# Calculated electron affinity, minimum direct gap and ionisation energy of films with (11-20) faces that contain oxygen

Here are 7 films with (11-20) faces that contain oxygen, each with its electron affinity, minimum direct gap and ionisation energy as calculated with HSE06@PBE in GPAW. All structures had been relaxed with PBEsol before these calculations.

| crystal | crystal structure | film | electron affinity (eV) | minimum direct gap (eV) | ionisation energy (eV) |
|---|---|---|---|---|---|
| LaLuO3(11-20) | P3m1 | 7.5 Å | 1.1 | 4.71 | 5.499 |
| LaYO3(11-20) | P-3m1 | 3.8 Å | 1.3 | 4.37 | 5.522 |
| LiGaO2(11-20) | R-3m | 7.3 Å | 3.0 | 4.13 | 7.136 |
| MgZnO2(11-20) | R3m | 9.7 Å | 3.4 | 3.73 | 7.013 |
| GaBiO3(11-20) | R3c | 11.0 Å | 3.8 | 3.60 | 7.331 |
| SrMoSnO6(11-20) | P312 | 10.7 Å | 4.8 | 3.49 | 8.243 |
| SrBiSbO6(11-20) | P312 | 10.9 Å | 5.6 | 2.77 | 8.395 |

The range of ionisation energy runs from 5.499 eV for LaLuO3(11-20) up to 8.395 eV for SrBiSbO6(11-20). Crystals with a higher ionisation energy tend to have a smaller minimum direct gap. LiGaO2(11-20) and MgZnO2(11-20) are an exception. LiGaO2(11-20) has a higher ionisation energy than MgZnO2(11-20) (7.136 eV and 7.013 eV), but a larger minimum direct gap (4.13 eV and 3.73 eV).